Here 8 zinc-doped crystals are listed with maximum gap near the Fermi level and maximum atomic spin moment. These values were calculated in the unnamed plane-wave code with r2SCAN.

```
crystal,crystal structure,defect,max. gap near the Fermi level (eV),max. spin moment of an atom (μB)
InCuO2,R-3m,"Zn-doped, cell of 28 atoms",0.77,0.14
Ge3N4,P6_3/m,"Zn-doped, cell of 42 atoms",1.76,0.59
In2Si2O7,Fd-3m,"Zn-doped, cell of 44 atoms",2.70,0.10
ScAl2InO6,R3,"Zn-doped, cell of 40 atoms",3.91,0.12
YAlO3,R32,"Zn-doped, cell of 40 atoms",4.68,0.10
Al5HO8,P6_3mc,"Zn-doped, cell of 28 atoms",5.15,0.21
NaLi4F5,I4/mmm,"Zn-doped, cell of 50 atoms",5.55,0.18
MgAl2O4,Cmcm,"Zn-doped, cell of 70 atoms",5.77,0.29
```

In the table, 3 crystals contain indium. Their mean maximum atomic spin moment is 0.12 μB, against 0.27 μB for the rest. Across this table, knowing the maximum gap near the Fermi level of a crystal says little about its maximum atomic spin moment.